Using GPAW at the PBEsol level, we computed the density, volume per atom and formation energy of 10 crystals that contain ruthenium. The table collects these results.

| crystal | structure | density (g/cm³) | volume per atom (Å³) | formation energy (eV/atom) |
|---|---|---|---|---|
| Ru3WO8 | P2/m | 8.079 | 10.5 | −1.35 |
| Al3NiRu2 | Cmmm | 7.399 | 12.8 | −0.70 |
| PtRuSiGe | Pm | 11.253 | 14.6 | −0.56 |
| CoPtRuSi6 | Imm2 | 6.796 | 14.2 | −0.48 |
| IrRuSe4 | P2_1/c | 9.589 | 17.6 | −0.39 |
| ZrRu2N3 | I4/mmm | 9.032 | 10.3 | −0.25 |
| AlCuRu2 | Pmn2_1 | 9.303 | 13.1 | −0.08 |
| Ti3Ru7W3 | R3m | 12.143 | 14.8 | 0.02 |
| GaRu2Bi | P2_1 | 12.154 | 16.4 | 0.14 |
| AgRu | R-3m | 11.704 | 14.8 | 0.55 |

Crystals with a larger volume per atom mostly have a higher density as well, although this is a tendency rather than a strict rule. A counterexample is found in CoPtRuSi6 and ZrRu2N3: 14.2 Å³ against 10.3 Å³ in volume per atom, so CoPtRuSi6 has the larger volume per atom, but 6.796 g/cm³ against 9.032 g/cm³ in density, so its density is lower.

We use the relation density = mean atomic mass / volume per atom. With u for the mass and Å³ for the volume, the result times 1.6605 is in g/cm³. The volume per atom ranges from 10.3 Å³ for ZrRu2N3 to 17.6 Å³ for IrRuSe4.